We calculate the volume per atom and Young's modulus of 9 crystals of space group Amm2 with SevenNet-l3i5, using SevenNet 0.13.0, and collect the results in the table below. The column for the mean atomic mass follows from each formula and needs no calculation.

```
crystal        volume per atom (Å³)  mean atomic mass (u)  Young's modulus (GPa)
Ta2MoCN2                      11.50                    83                  205.3
Co5Ir                         11.63                    81                  220.4
TaNb2Co3SiGe2                 14.05                    80                  185.6
Ti3CoPd2Ge3                   15.10                    70                  140.1
MnCu7As4                      14.54                    67                   58.9
Rb3KNiHgO4                    24.04                    62                   33.3
Ga4SbP3                       22.76                    62                   85.0
Mn3Co4Ni                      10.54                    57                  271.4
CsB3C5                        15.54                    25                   93.5
```

Sorting by volume per atom, we find that the Young's modulus mostly falls as the volume per atom rises. A case that does not fit is the comparison of CsB3C5 (volume per atom 15.54 Å³, Young's modulus 93.5 GPa) with MnCu7As4 (volume per atom 14.54 Å³, Young's modulus 58.9 GPa), where the larger volume per atom is accompanied by a higher Young's modulus. Grouping the 4 crystals that contain cobalt gives a mean Young's modulus of 204.4 GPa. Outside this group the mean is 95.2 GPa.